# Crystals of space group I-4m2 that contain silicon: Young's modulus, elastic constant C33, longitudinal speed of sound and formation energy

We run MACE-MPA-0 calculations in MACE on 15 crystals of space group I-4m2 that contain silicon and collect their Young's modulus, elastic constant C33, longitudinal speed of sound and formation energy in the table below.

| crystal | Young's modulus (GPa) | C33 (GPa) | longitudinal speed of sound (km/s) | formation energy (eV/atom) |
|---|---|---|---|---|
| Zr2SiSnO8 | 169.89 | 403.8 | 7.4 | -2.8192 |
| LaFePtSi2 | 170.75 | 149.4 | 4.9 | -0.8528 |
| Si3GeC2 | 170.75 | 226.0 | 7.8 | 0.0429 |
| YNbSiGeO8 | 196.93 | 383.4 | 7.8 | -2.7201 |
| YTaSi2O8 | 224.77 | 438.3 | 7.5 | -3.1054 |
| LaNbSi2O8 | 147.52 | 417.4 | 7.1 | -2.9185 |
| Si4SnC5 | 304.51 | 306.9 | 9.3 | -0.0361 |
| ZrCoNiSi2 | 239.99 | 285.2 | 6.8 | -0.8079 |
| ZrNiPtSi2 | 196.33 | 356.0 | 5.6 | -0.8714 |
| ScTaSi2O8 | 247.96 | 456.5 | 7.9 | -3.0950 |
| LaTaSi2O8 | 183.27 | 414.4 | 6.9 | -3.0180 |
| ZrHfSi2S8 | 75.47 | 167.5 | 5.4 | -0.9725 |
| YTaSiGeO8 | 185.43 | 454.6 | 6.9 | -2.8068 |
| HfSi2SnO8 | 237.64 | 444.5 | 7.3 | -2.7898 |
| HfNbSi2O8 | 232.79 | 449.4 | 7.5 | -3.0276 |

If we compare any two crystals, the one with the higher formation energy most often has the lower elastic constant C33. Compare Si4SnC5 with ZrHfSi2S8. With -0.0361 eV/atom against -0.9725 eV/atom, Si4SnC5 has the higher formation energy, yet its elastic constant C33 of 306.9 GPa comes out higher than the 167.5 GPa we find for ZrHfSi2S8. We also see it for YTaSiGeO8 compared with YTaSi2O8: YTaSiGeO8 has the higher formation energy, -2.8068 eV/atom to -3.1054 eV/atom, while its elastic constant C33 of 454.6 GPa is higher than the 438.3 GPa we get for YTaSi2O8.